Here we have 17 crystals of four elements, and the table gives their minimum optical phonon frequency and longitudinal speed of sound as we calculate them with SevenNet-l3i5 in SevenNet.

| crystal | structure | min. optical phonon at Γ (cm⁻¹) | longitudinal speed of sound (km/s) |
|---|---|---|---|
| MgZnAl4O8 | F-43m | 194.4 | 8.893 |
| Ti2NbCN2 | P3m1 | 144.7 | 8.786 |
| MgAl4SnO8 | C2/m | -117.5 | 7.881 |
| Zr2HfTiN4 | I-4m2 | 140.1 | 7.170 |
| KLaZr2O6 | P4/mmm | -107.4 | 7.040 |
| Ba2HfGeO6 | P4/mmm | -183.8 | 6.170 |
| Al2Ga3InP6 | Pm | 64.0 | 5.854 |
| Ba2TaRuO6 | P4/mmm | 87.0 | 5.772 |
| TaNbAg2O6 | R-3 | -126.5 | 5.658 |
| YScTa2O8 | C2 | 99.6 | 5.639 |
| CoNi2IrSi4 | Pm | 110.5 | 5.548 |
| Sc2CoMoO6 | C2/m | 28.5 | 5.213 |
| FeCoNiPt | Pmmm | 61.5 | 4.981 |
| HfNiIrSi2 | Cccm | 21.8 | 4.948 |
| Al5InSb2As4 | Pmm2 | 38.6 | 4.680 |
| RbSrFe4As4 | C2/m | 63.5 | 3.991 |
| In2NiPdSn4 | P-3m1 | 33.5 | 3.062 |

If we scan the minimum optical phonon frequency column, MgZnAl4O8 comes out on top and Ba2HfGeO6 ends up at the bottom. Knowing the minimum optical phonon frequency of a crystal here tells us little about its longitudinal speed of sound.

Check the signs in the phonon table. A negative entry means the frequency is imaginary, and with an imaginary frequency the structure cannot stay stable in this form.